The following table gives calculated values for the net spin moment per atom, lattice parameter a and density of 11 crystals with the spinel structure. All values come from PBEsol calculations performed in GPAW 26.7.0.

| crystal | net moment per atom (μB) | a (Å) | density (g/cm³) |
|---|---|---|---|
| MnCr2O4 | 1.57 | 8.4193 | 4.96 |
| Mn2SiO4 | 1.40 | 8.3781 | 4.56 |
| Cr2HgS4 | 0.86 | 10.1771 | 5.45 |
| MnFe2O4 | 0.71 | 8.3516 | 5.26 |
| Fe2CoO4 | 0.71 | 8.0465 | 5.98 |
| MnIn2O4 | 0.71 | 9.0174 | 6.32 |
| FeCo2O4 | 0.57 | 8.0586 | 6.03 |
| In2NiS4 | 0.20 | 10.3721 | 4.96 |
| CuRh2O4 | 0.10 | 8.5125 | 7.18 |
| FeRh2O4 | 0.00 | 8.5139 | 7.01 |
| CrRh2O4 | 0.00 | 8.5065 | 6.95 |

The extremes of the density in this set are CuRh2O4, at 7.18 g/cm³, and Mn2SiO4, at 4.56 g/cm³, the former being the highest and the latter the lowest. A larger net spin moment per atom is usually accompanied by a lower density in this table. Not every pair follows the trend. Fe2CoO4, whose net spin moment per atom is larger than that of In2NiS4 (0.71 μB versus 0.20 μB), has a density of 5.98 g/cm³, which is higher than the 4.96 g/cm³ found for In2NiS4. Those 3 crystals in the table that contain rhodium average 7.05 g/cm³ in density, while the others average 5.44 g/cm³.